Calculated maximum gap near the Fermi level, distance to the site's neighbours, change in volume per atom and substitution energy of point defects in crystals that contain tellurium

The table lists the maximum gap near the Fermi level, distance to the site's neighbours, change in volume per atom and substitution energy of 9 point defects in crystals that contain tellurium, which we calculate with HSE06 in the unnamed plane-wave code.

```
crystal,crystal structure,defect,max. gap near the Fermi level (eV),mean distance to neighbours (Å),change in volume (%),substitution energy (eV)
Al2CuAgTe4,I-4,"S-doped, cell of 32 atoms",2.1,2.41,-2.231,-0.54
ZnAg2GeTe4,I-4,"Si-doped, cell of 32 atoms",1.0,2.54,-0.533,-0.09
MgTe,R3m,"Se-doped, cell of 42 atoms",3.3,2.62,-1.166,-0.64
GaCuTe2,I-42d,"Zn-doped, cell of 32 atoms",1.3,2.64,-0.369,0.43
Ga4SnSb2Te,I-42m,"Bi-doped, cell of 32 atoms",0.3,2.75,0.165,1.15
Zn4CdTe4Se,Imm2,"Hg-doped, cell of 50 atoms",1.8,2.76,0.023,0.76
InCuTe2,I-42d,"Ag-doped, cell of 32 atoms",1.0,2.77,1.413,0.13
ZnTe,zinc blende,"Sn-doped, cell of 32 atoms",1.2,3.03,3.147,1.97
SrGa2Te4,Cccm,"Ag-doped, cell of 28 atoms",0.7,3.65,-1.710,4.81
```

Among the crystals, Ag-doped SrGa2Te4 reaches the highest substitution energy with 4.81 eV, while Se-doped MgTe shows the lowest substitution energy with -0.64 eV. In most cases a higher substitution energy comes with a larger distance to the site's neighbours. A comparison of Bi-doped Ga4SnSb2Te and Ag-doped InCuTe2 runs against this tendency. Bi-doped Ga4SnSb2Te has the higher substitution energy of the two (1.15 eV against 0.13 eV), while its distance to the site's neighbours (2.75 Å) is smaller than that of Ag-doped InCuTe2 (2.77 Å). For the 3 crystals that contain gallium, the mean substitution energy is 2.13 eV, compared with 0.27 eV for the rest. All defects carry no charge. Their energies assume that atoms are exchanged with the pure elements.